Density, formation energy and mean nearest-neighbour distance in crystals of space group P6_322

Below are density, formation energy and mean nearest-neighbour distance for 10 crystals of space group P6_322. The values come from PBEsol calculations run in GPAW.

| crystal | density (g/cm³) | formation energy (eV/atom) | mean nearest-neighbour distance (Å) |
|---|---|---|---|
| Pt3N | 18.489 | 0.6562 | 2.114 |
| Cu5W | 11.304 | 0.3378 | 2.562 |
| ReO3 | 8.620 | -1.6311 | 1.886 |
| Zr3C2N | 6.978 | -1.1412 | 2.307 |
| Al5W | 5.806 | -0.1593 | 2.740 |
| Al5Mo | 4.203 | -0.2425 | 2.739 |
| NbAl5 | 3.927 | -0.2090 | 2.788 |
| BaFe2S4 | 3.643 | -0.8600 | 2.323 |
| SnO2 | 3.504 | -1.3101 | 1.929 |
| SiO2 | 2.084 | -2.7640 | 1.624 |

Of all entries, NbAl5 shows the largest mean nearest-neighbour distance (2.788 Å) and SiO2 the smallest (1.624 Å). Mean nearest-neighbour distance and formation energy tend to rise together. A larger mean nearest-neighbour distance usually comes with a higher formation energy. Al5Mo and Pt3N go against this. Al5Mo has the larger mean nearest-neighbour distance (2.739 Å against 2.114 Å), yet its formation energy is lower: -0.2425 eV/atom against 0.6562 eV/atom.